**Defect formation energy, density of states near the Fermi level and maximum shift of a host atom in a set of point defects in crystals that contain gallium**

This table covers defect formation energy, density of states near the Fermi level and maximum shift of a host atom for 9 point defects in crystals that contain gallium. The numbers come from calculations. They were run in VASP with r2SCAN.

```
crystal	crystal structure	defect	defect formation energy (eV)	DOS within 0.4 eV of the Fermi level (states/eV per atom)	max. shift of a host atom (Å)
Ga3In2Sb5	R3m	Sb vacancy (site 1 of 5), cell of 29 atoms	3.230	0.151	0.681
GaCuS2	P4/mmm	Cu-on-S antisite (next to 2 Cu and 4 Ga), cell of 32 atoms	2.195	0.365	0.082
AlGaAsN	P3m1	As vacancy (next to 3 Al and 1 Ga), cell of 31 atoms	1.899	0.122	0.586
AlGa2Sb2P	P3m1	Al-on-Sb antisite (next to 1 Al and 3 Ga), cell of 24 atoms	1.844	0.184	0.116
Li2Ga2SiGe	P-4m2	Si vacancy, cell of 23 atoms	1.704	0.124	2.116
Ga2AsN	R3m	Ga-on-As antisite, cell of 28 atoms	1.301	0.157	0.145
GaIn2Te3	P-3m1	Te-on-In antisite, cell of 24 atoms	1.269	0.419	0.100
Ga7Pd3	Im-3m	Ga-on-Pd antisite, cell of 40 atoms	0.374	0.201	0.188
Li2Ga	Cmcm	Li vacancy (8-fold site), cell of 35 atoms	0.224	0.251	0.681
```

A higher density of states near the Fermi level mostly goes with a smaller maximum shift of a host atom. The link is not strict. The Li vacancy in Li2Ga and the Ga-on-As antisite in Ga2AsN break this trend. The Li vacancy in Li2Ga has the higher density of states near the Fermi level of the two, 0.251 states/eV per atom against 0.157 states/eV per atom. Yet its maximum shift of a host atom is larger: 0.681 Å against 0.145 Å. The density of states near the Fermi level of the As vacancy in AlGaAsN is 0.122 states/eV per atom. The density of states near the Fermi level of the Si vacancy in Li2Ga2SiGe is 0.124 states/eV per atom, nearly the same. The maximum shift of a host atom is 0.586 Å for the As vacancy in AlGaAsN and 2.116 Å for the Si vacancy in Li2Ga2SiGe. Among these crystals, the Si vacancy in Li2Ga2SiGe has the largest maximum shift of a host atom. The Cu-on-S antisite in GaCuS2 has the smallest one.